Using VASP 6.6.1 at the LAK level, the Fermi velocity, lattice parameter a, density of states near the Fermi level and density were computed for 11 crystals of space group P4/nmm, and the table below reports them.

```
crystal,mean Fermi velocity (×10⁵ m/s),a (Å),DOS within 0.2 eV of the Fermi level (states/eV per atom),density (g/cm³)
HfCd,5.5,3.095,0.405,10.6
TaPd,5.0,3.320,0.463,13.8
TiAu,4.3,3.344,0.480,11.5
CuW,4.2,3.205,0.485,14.2
ZrAu,4.8,3.602,0.504,11.4
TiCd,3.7,2.944,0.558,6.6
ZrCd,4.6,3.131,0.572,7.2
TaRe,3.6,3.212,0.585,18.1
TaMo,6.5,3.239,0.620,13.2
TaW,6.1,3.247,0.677,17.2
TaAu,3.2,3.458,1.021,17.1
```

The values for density of states near the Fermi level and Fermi velocity appear unrelated in this table. The series TiCd 3.7 ×10⁵ m/s, ZrCd 4.6 ×10⁵ m/s, HfCd 5.5 ×10⁵ m/s differs in a single element that descends one group, and along it the Fermi velocity goes up each time.